For 7 crystals of two elements, we calculated the density and volume per atom with Tersoff, using LAMMPS. The results are collected in the following table. Keep in mind that the mean atomic mass comes from the chemical formula, not from the calculations.

<table>
<tr><th>crystal</th><th>structure</th><th>density (g/cm³)</th><th>volume per atom (Å³)</th><th>mean atomic mass (u)</th></tr>
<tr><td>BeO</td><td>zinc blende</td><td>2.80</td><td>7.4</td><td>12.51</td></tr>
<tr><td>SiO2</td><td>P3_221</td><td>2.42</td><td>13.7</td><td>20.03</td></tr>
<tr><td>SiO2</td><td>P2_1</td><td>2.12</td><td>15.7</td><td>20.03</td></tr>
<tr><td>Si7C</td><td>Pm</td><td>2.55</td><td>17.0</td><td>26.08</td></tr>
<tr><td>SiGe</td><td>I2_12_12_1</td><td>3.93</td><td>21.3</td><td>50.36</td></tr>
<tr><td>Si5Ge9</td><td>R3m</td><td>4.35</td><td>21.7</td><td>56.72</td></tr>
<tr><td>SiGe3</td><td>P-6m2</td><td>4.65</td><td>21.9</td><td>61.49</td></tr>
</table>

Of all crystals here, BeO comes out with the smallest volume per atom, 7.4 Å³. At the other end is SiGe3, with 21.9 Å³. Crystals with a higher mean atomic mass mostly have a larger volume per atom as well. Splitting the table helps here: the 3 crystals that contain oxygen have an average volume per atom of 12.3 Å³, the other crystals one of 20.5 Å³.